## Films with (001) faces: ionisation energy, electron affinity and minimum direct gap

Calculations with PW91, performed in SIESTA 5.4.2, provide the ionisation energy, electron affinity and minimum direct gap of 7 films with (001) faces, which are shown in the table. Structural relaxation was done separately, with PBE, before the properties were calculated.

| crystal | crystal structure | film | ionisation energy (eV) | electron affinity (eV) | minimum direct gap (eV) |
|---|---|---|---|---|---|
| AgReO4(001) | I4_1/a | 11.6 Å | 7.41 | 4.971 | 2.50 |
| Nb3N5(001) | Cmcm | 5.2 Å | 5.25 | 4.818 | 0.43 |
| ZnWO4(001) | P2/c | 7.5 Å | 7.38 | 4.678 | 2.86 |
| ZnP2O6(001) | C2/c | 9.5 Å | 7.13 | 4.650 | 2.48 |
| Ta3N5(001) | Cmcm | 20.7 Å | 4.71 | 3.548 | 1.35 |
| ScN(001) | rock salt | 6.8 Å | 3.26 | 3.088 | 0.18 |
| LiAlO2(001) | P4_12_12 | 7.9 Å | 6.38 | 2.626 | 3.75 |

The values of minimum direct gap span the interval between ScN(001), at 0.18 eV, and LiAlO2(001), at 3.75 eV. The ionisation energy and the minimum direct gap tend to rise together: most crystals with a higher ionisation energy also have a larger minimum direct gap. The comparison of AgReO4(001) with LiAlO2(001) runs against this pattern. Although AgReO4(001) has a higher ionisation energy (7.41 eV versus 6.38 eV), its minimum direct gap of 2.50 eV is smaller than that of LiAlO2(001) (3.75 eV). Of the crystals listed, 4 contain oxygen. Their mean minimum direct gap is 2.90 eV, while the mean for all others is 0.65 eV.